Maximum atomic spin moment and density of states near the Fermi level of crystals that contain manganese

For 10 crystals that contain manganese, the maximum atomic spin moment and density of states near the Fermi level were calculated with LDA using FLEUR. The results are given in the table. Prior to these calculations, the crystal structures were relaxed with PBEsol. Values of the mean atomic mass were obtained from the formula, not from the calculations.

| crystal | max. spin moment of an atom (μB) | mean atomic mass (u) | DOS within 0.2 eV of the Fermi level (states/eV per atom) |
|---|---|---|---|
| MnO2 (Pnnm) | 2.141 | 28.98 | 0.357 |
| Ti2MnAl2FePt2 (P-4m2) | 1.037 | 81.33 | 0.385 |
| MnCoNi2B4 (Pm) | 0.000 | 34.31 | 0.456 |
| MnCoB2 (Pmn2_1) | 1.481 | 33.87 | 0.617 |
| MnAlSn (P4/nmm) | 1.726 | 66.88 | 0.697 |
| Ta2MnFe (P4/mmm) | 0.787 | 118.17 | 0.713 |
| CaMnBi2 (P4/nmm) | 3.343 | 128.24 | 0.726 |
| MnCoAgGe (F-43m) | 3.221 | 73.59 | 0.819 |
| MnWSn (P6_3/mmc) | 2.408 | 119.16 | 0.834 |
| MnFePdPt (P4mm) | 3.439 | 103.07 | 0.865 |

With some exceptions, the crystals with a higher density of states near the Fermi level are also those with a larger maximum atomic spin moment. One deviation concerns Ta2MnFe and MnO2: with 0.713 states/eV per atom against 0.357 states/eV per atom, Ta2MnFe has the higher density of states near the Fermi level, yet its maximum atomic spin moment, 0.787 μB, is smaller than the 2.141 μB of MnO2.

The largest maximum atomic spin moment in the table is found for MnFePdPt, with 3.439 μB. The smallest maximum atomic spin moment is that of MnCoNi2B4, with 0.000 μB. Although the density of states near the Fermi level of Ta2MnFe (0.713 states/eV per atom) is close to that of CaMnBi2 (0.726 states/eV per atom), their maximum atomic spin moment differs markedly: 0.787 μB against 3.343 μB.